The table below lists the mean nearest-neighbour distance, shear modulus and Poisson's ratio of 9 crystals of space group R-3m. I calculated all values with r2SCAN+D3(BJ) in the unnamed plane-wave code.

| crystal | mean nearest-neighbour distance (Å) | shear modulus (GPa) | Poisson's ratio |
|---|---|---|---|
| Bi2Se2S | 2.868 | 20.9 | 0.245 |
| As2Te3 | 2.853 | 23.4 | 0.225 |
| Bi2Sb2S3 | 2.811 | 20.8 | 0.255 |
| Sb2Se2S | 2.800 | 22.3 | 0.240 |
| ScInN2 | 2.264 | 121.7 | 0.252 |
| GaInN2 | 2.183 | 111.6 | 0.279 |
| GaAlN2 | 2.044 | 196.7 | 0.204 |
| Sc3Zn2GaO8 | 2.013 | 78.1 | 0.305 |
| ScZn2Ga3O8 | 1.983 | 81.4 | 0.312 |

I see a general tendency for the shear modulus to be lower when the mean nearest-neighbour distance is larger. It is a tendency, not a law. The rule does not hold for ScInN2 compared with Sc3Zn2GaO8. Its mean nearest-neighbour distance is larger (2.264 Å versus 2.013 Å), but its shear modulus is higher (121.7 GPa versus 78.1 GPa). GaAlN2 and Sc3Zn2GaO8 have almost the same mean nearest-neighbour distance, 2.044 Å and 2.013 Å, but clearly different shear moduli: 196.7 GPa and 78.1 GPa.